## Data on bulk modulus, formation energy and mean nearest-neighbour distance for crystals of space group P4/mmm

The table below holds the bulk modulus, formation energy and mean nearest-neighbour distance of 12 crystals of space group P4/mmm, obtained from PET-OMat-S calculations performed in UPET.

```
crystal   bulk modulus (GPa)  formation energy (eV/atom)  mean nearest-neighbour distance (Å)
NiPt                     212                      -0.099                               2.6377
YHfN2                    203                      -1.756                               2.3452
Cu2PtW                   198                       0.320                               2.6655
Fe2Ni9Pt                 186                      -0.078                               2.4882
PdRuSi2                  186                      -0.374                               2.5752
Ti2PN                    182                      -1.027                               2.3314
HfFePd6                  167                      -0.495                               2.7631
NiCu6Pt                  164                      -0.062                               2.5404
ZnNi                     149                      -0.254                               2.5179
MgHf2IN3                 114                      -1.317                               2.2928
Mg2ZnPd                   65                      -0.427                               2.7823
Mg6AuPd                   58                      -0.347                               2.9757
```

Among these crystals, the bulk modulus of NiPt is highest, at 212 GPa. That of Mg6AuPd is lowest, at 58 GPa. The data give no clear link between the mean nearest-neighbour distance and the bulk modulus. HfFePd6 (mean nearest-neighbour distance 2.7631 Å, bulk modulus 167 GPa) and Mg2ZnPd (mean nearest-neighbour distance 2.7823 Å, bulk modulus 65 GPa) match in mean nearest-neighbour distance but not in bulk modulus. For the 3 crystals that contain magnesium, the bulk modulus averages 79 GPa, compared with 183 GPa for the rest.